The net spin moment per atom and mean nearest-neighbour distance in this table rest on calculations with PBE in VASP 6.6.1 and cover 12 single layers.

| crystal | net moment per atom (μB) | mean nearest-neighbour distance (Å) |
|---|---|---|
| MnPO3 | 1.0 | 1.70 |
| ZnNiPCl | 0.4 | 2.28 |
| CoSe | 0.2 | 2.31 |
| TiCrS3 | 0.6 | 2.40 |
| Mn2SbPSe6 | 0.8 | 2.44 |
| CoICl | 0.6 | 2.45 |
| ZrTiMoS6 | 0.2 | 2.46 |
| V2PtSnSe4S4 | 0.2 | 2.47 |
| NbCrSe4 | 0.4 | 2.53 |
| VSnSe4 | 0.1 | 2.56 |
| Hf2VSe6 | 0.1 | 2.60 |
| CoSb2Te4 | 0.2 | 2.85 |

As a rule, the net spin moment per atom is smaller where the mean nearest-neighbour distance is larger, with some exceptions. Compared with ZnNiPCl, Mn2SbPSe6 has a larger mean nearest-neighbour distance (2.44 Å against 2.28 Å) and still a net spin moment per atom that is larger (0.8 μB against 0.4 μB). Mn2SbPSe6 and ZrTiMoS6 have nearly the same mean nearest-neighbour distance (2.44 Å and 2.46 Å) but clearly different net spin moments per atom (0.8 μB and 0.2 μB). No crystal here exceeds CoSb2Te4 in mean nearest-neighbour distance (2.85 Å), and none falls below MnPO3 (1.70 Å).